Calculated density of states near the Fermi level, formation energy and mean nearest-neighbour distance are given for 15 crystals of space group Amm2. The calculations were done with PBEsol in VASP 6.6.1. Whether each of these crystals can actually be made is not shown by such calculations. Some are known only on paper.

| crystal | DOS within 0.2 eV of the Fermi level (states/eV per atom) | formation energy (eV/atom) | mean nearest-neighbour distance (Å) |
|---|---|---|---|
| RbGa3C5 | 0.33 | 0.771 | 1.79 |
| IrWO5 | 0.25 | −1.447 | 1.89 |
| KInCu2O4 | 0.34 | −0.871 | 1.97 |
| Zr2TiMoN2 | 0.58 | −1.201 | 2.11 |
| Co5NiSi3 | 0.92 | −0.425 | 2.25 |
| Ti3Ga2Ni3B | 0.74 | −0.393 | 2.32 |
| ZrCoSi4 | 0.55 | −0.418 | 2.46 |
| CoCu4IrWMo | 0.96 | 0.197 | 2.48 |
| TaNbMoP3 | 0.34 | −0.951 | 2.49 |
| ZrPtSi4 | 0.47 | −0.366 | 2.62 |
| TiMoSi3Ge | 0.42 | −0.476 | 2.62 |
| TaWSi2Ge2 | 0.26 | −0.293 | 2.67 |
| TaReW | 0.50 | −0.141 | 2.73 |
| Y2SiGe | 0.50 | −0.944 | 2.75 |
| YZrPt2 | 0.67 | −1.117 | 2.79 |

A clear link between mean nearest-neighbour distance and density of states near the Fermi level is not seen here.